Point defects in crystals that contain oxygen: maximum gap near the Fermi level and maximum atomic spin moment

For 9 point defects in crystals that contain oxygen, the table gives maximum gap near the Fermi level and maximum atomic spin moment. The values come from RPBE calculations run in GPAW. The structures used here had earlier been relaxed with PBE.

```
crystal      crystal structure                                      defect  max. gap near the Fermi level (eV)  max. spin moment of an atom (μB)
In2CdO4                 spinel                Cd vacancy, cell of 27 atoms                                 0.9                             0.286
Pt3PO4F3                    R3                                       25% N                                 1.1                             0.248
SrTiO3        cubic perovskite                Sr vacancy, cell of 39 atoms                                 2.0                             0.000
RbKAl2Ge2O8                 P3                                     12.5% H                                 2.1                             0.191
Li2ZrTeO6                   R3                Zr vacancy, cell of 39 atoms                                 2.1                             0.370
ZnCdW2O8                    P2           Li interstitial, cell of 25 atoms                                 2.9                             0.241
Y2TaNbO8                    C2   Y vacancy (site 1 of 2), cell of 23 atoms                                 3.1                             0.363
KBe2BO3F2                  R32                  Ge-doped, cell of 36 atoms                                 3.7                             0.205
YAl3O6                    C2/m  Al vacancy (6-fold site), cell of 29 atoms                                 4.6                             0.260
```

Maximum gap near the Fermi level does not follow maximum atomic spin moment in any clear way here. Maximum atomic spin moment ranges from 0.000 μB for the Sr vacancy in SrTiO3 up to 0.370 μB for the Zr vacancy in Li2ZrTeO6.